**Maximum atomic spin moment and band gap: values for sheets that contain manganese**

The following entries cover 7 sheets that contain manganese. Their maximum atomic spin moment and band gap are calculated values, obtained with PBE in VASP 6.6.1. The geometries were taken from an earlier relaxation with PBEsol.

| crystal | max. spin moment of an atom (μB) | band gap (eV) |
|---|---|---|
| MnGeP2Te6 | 1.38 | 0.000 |
| Mn2SbPSe6 | 3.69 | 0.000 |
| Mn2P2Te3S3 | 3.89 | 0.000 |
| MnGeP2Se6 | 4.15 | 0.570 |
| MnGeP2S6 | 4.20 | 0.866 |
| MnFeBr4 | 4.38 | 0.000 |
| MnBr2 | 4.42 | 1.404 |

There is a general tendency for the maximum atomic spin moment to be larger in crystals with a larger band gap. One exception is MnGeP2Se6: its band gap of 0.570 eV is larger than the 0.000 eV of MnFeBr4, but its maximum atomic spin moment, 4.15 μB, is smaller than that of MnFeBr4, 4.38 μB. In this table the largest maximum atomic spin moment belongs to MnBr2 (4.42 μB) and the smallest to MnGeP2Te6 (1.38 μB).